# Calculated mean nearest-neighbour distance, band gap and density of crystals of 5 elements

Calculated mean nearest-neighbour distance, band gap and density (method r2SCAN-L, code VASP) are tabulated for 6 crystals of 5 elements.

```
crystal       structure  mean nearest-neighbour distance (Å)  band gap (eV)  density (g/cm³)
CdCuAgSnSe4         I-4                               2.5042          0.000            5.603
CdCuAgGeTe4         I-4                               2.6460          0.000            5.848
GaInAg2TeSe3         P1                               2.5415          0.474            5.632
ZnAlCdAgS4          I-4                               2.3403          1.858            4.192
CuAg2C3S3N3          Cm                               1.5232          2.180            3.027
Cu2AgC3S3N3          Cm                               1.4978          2.218            3.013
```

The density ranges from 3.013 g/cm³ for Cu2AgC3S3N3 to 5.848 g/cm³ for CdCuAgGeTe4. Sorting by density gives the same order as sorting by mean nearest-neighbour distance, for every crystal in the table.